### Calculated elastic constant C11, volume per atom and maximum zone-centre phonon frequency without LO shift of crystals of space group P-4m2

This brief covers 12 crystals of space group P-4m2. Their elastic constant C11, volume per atom and maximum zone-centre phonon frequency without LO shift, as listed in the table, were calculated with LDA in CP2K.

| crystal | C11 (GPa) | volume per atom (Å³) | max. phonon at Γ, no LO shift (cm⁻¹) |
|---|---|---|---|
| GaInSb2 | 89.55 | 30.72 | 205 |
| Cd2TeS | 82.68 | 28.70 | 245 |
| Ga2SbAs | 119.63 | 24.97 | 245 |
| In2SbP | 97.84 | 29.10 | 286 |
| InAlSb2 | 92.96 | 30.90 | 316 |
| Al2GaInSb4 | 99.36 | 29.48 | 332 |
| GaAlAs2 | 141.33 | 22.27 | 376 |
| AlInP2 | 143.15 | 22.28 | 421 |
| Al2AsP | 152.16 | 21.13 | 421 |
| In2PN | 162.84 | 19.67 | 449 |
| Al2PN | 240.93 | 14.32 | 621 |
| Al3BP2N2 | 313.41 | 12.52 | 734 |

The highest elastic constant C11 in the table belongs to Al3BP2N2 (313.41 GPa). The lowest belongs to Cd2TeS (82.68 GPa). Crystals with a higher elastic constant C11 tend to have a higher maximum zone-centre phonon frequency without LO shift as well. The tendency does not hold for Ga2SbAs and InAlSb2. Although Ga2SbAs has a higher elastic constant C11 (119.63 GPa, against 92.96 GPa for InAlSb2), its maximum zone-centre phonon frequency without LO shift of 245 cm⁻¹ is lower than the 316 cm⁻¹ of InAlSb2. Averaged over the 3 crystals that contain nitrogen, the elastic constant C11 is 239.06 GPa. For the remaining crystals the mean is 113.18 GPa.